This table reports calculated work function, surface energy and mean nearest-neighbour distance for 7 films with (110) faces. The calculations used PBE in VASP.

```
crystal        crystal structure    film  work function (eV)  surface energy (J/m²)  mean nearest-neighbour distance (Å)
KHg2(110)                   Imma   6.7 Å                2.82                   0.22                               3.3127
Li(110)                      bcc  14.6 Å                3.23                   0.49                               2.9156
NiPdGe2(110)                Pmm2   4.8 Å                4.64                   0.63                               2.4467
Mg4CdAg5(110)             P4/mmm   9.5 Å                4.13                   0.77                               2.8600
LuInCu2(110)             Heusler   9.3 Å                3.87                   1.20                               2.8009
AlRh(110)              CsCl type  12.7 Å                4.89                   1.78                               2.5534
RhIr(110)                   Pmmm   6.7 Å                5.23                   2.18                               2.6656
```

Among the entries, the largest work function belongs to RhIr(110), at 5.23 eV, and the smallest to KHg2(110), at 2.82 eV. Crystals with a higher surface energy tend to have a larger work function. LuInCu2(110) and NiPdGe2(110) depart from this tendency. LuInCu2(110) has the higher surface energy (1.20 J/m² against 0.63 J/m²), yet its work function (3.87 eV) is smaller than that of NiPdGe2(110) (4.64 eV).